The rows hold 7 crystals that contain magnesium. Their Debye temperature, Fermi velocity and density of states near the Fermi level are calculated values, obtained with PBEsol in VASP. The mean atomic masses need no calculation. The formulas fix them.

| crystal | elastic Debye temperature (K) | mean Fermi velocity (×10⁵ m/s) | DOS within 0.2 eV of the Fermi level (states/eV per atom) | mean atomic mass (u) |
|---|---|---|---|---|
| MgNi2Ge (Heusler) | 363.9 | 5.946 | 0.517 | 53.58 |
| MgNiBi (half-Heusler) | 267.6 | 6.788 | 0.479 | 97.33 |
| LiMgRhSn (F-43m) | 355.1 | 7.781 | 0.411 | 63.22 |
| MgPt (WC type) | 257.2 | 8.055 | 0.461 | 109.69 |
| LiMg (P4/mmm) | 437.0 | 9.110 | 0.411 | 15.62 |
| MgCd (R-3m) | 209.3 | 12.254 | 0.379 | 68.36 |
| MgCd (P4/mmm) | 180.5 | 12.413 | 0.334 | 68.36 |

Mean atomic mass and Debye temperature run in opposite directions, as a rule. A higher mean atomic mass mostly comes with a lower Debye temperature. Exceptions exist. Take MgPt: its mean atomic mass, 109.69 u, is higher than that of MgCd (P4/mmm), 68.36 u. Yet its Debye temperature, 257.2 K, is higher than that of MgCd (P4/mmm), 180.5 K. The highest Debye temperature belongs to LiMg (437.0 K), and the lowest Debye temperature to MgCd (P4/mmm) (180.5 K).